**Calculated net spin moment per atom, density, degree of spin polarisation near the Fermi level and band gap for crystals that contain chlorine**

The table below lists 6 crystals that contain chlorine with their net spin moment per atom, density, degree of spin polarisation near the Fermi level and band gap, all of them calculated with PBE+D3(BJ) in GPAW 26.7.0.

| crystal | structure | net moment per atom (μB) | density (g/cm³) | degree of spin polarisation (%) | band gap (eV) |
|---|---|---|---|---|---|
| CuCl2 | CdI2 type | 0.3 | 3.8 | 98.4 | 0.000 |
| CuCl2 | R-3m | 0.3 | 3.8 | 97.3 | 0.000 |
| VBiAs2Cl2 | Pm | 0.3 | 5.6 | 22.9 | 0.000 |
| VBiAs2Cl2 | P-6m2 | 0.1 | 6.3 | 55.8 | 0.000 |
| CrWAs2Cl2 | P-6m2 | 0.1 | 7.4 | 10.1 | 0.000 |
| NbFeAs2Cl2 | P-6m2 | 0.0 | 5.7 | 22.7 | 0.000 |

On the whole, the higher the density, the lower the degree of spin polarisation near the Fermi level, as a rule rather than without fail. An exception is VBiAs2Cl2 (P-6m2): its density is higher than that of VBiAs2Cl2 (Pm) (6.3 g/cm³ against 5.6 g/cm³), yet its degree of spin polarisation near the Fermi level is higher (55.8 % against 22.9 %).